# Computed minimum direct gaps for a set of crystals of four elements

Calculations with mBJ in VASP 6.6.1 provided the minimum direct gaps of 12 crystals of four elements, which are presented in the following table. All structures were first relaxed using PBE, and the present calculations were performed on these relaxed structures. The mean atomic mass is determined by the formula of each crystal and is therefore independent of the calculations.

```
crystal,mean atomic mass (u),minimum direct gap (eV)
ZrSi4GeN8 (Pm),27.73,3.360
SrTi2PbO6 (I-42m),48.65,2.695
Cd7Te2Se2S3 (Imm2),92.59,1.576
HgPbTeSe (R3m),153.59,0.932
Li2TaNbO6 (P4/mmm),38.37,3.012
Pb4BiSb3O14 (R-3m),73.96,1.896
Al3Ga3In2N8 (Pm),39.49,1.935
ZrTiMn2O6 (R3),34.50,2.432
ScAl2GaN4 (Pm),28.08,4.434
Zn7Te2Se2S3 (Imm2),69.07,2.232
AlGaN2O8 (C2),21.06,6.916
Ba3Ti2PbO9 (Amm2),57.26,2.346
```

In the majority of cases, the crystals of higher mean atomic mass are those of smaller minimum direct gap. One departure from the trend concerns Ba3Ti2PbO9 and Al3Ga3In2N8. With 57.26 u against 39.49 u, Ba3Ti2PbO9 has the higher mean atomic mass, but its minimum direct gap (2.346 eV) is larger than that of Al3Ga3In2N8 (1.935 eV). Of the crystals in the table, 3 contain gallium. Their minimum direct gap averages 4.428 eV, against 2.276 eV for the others.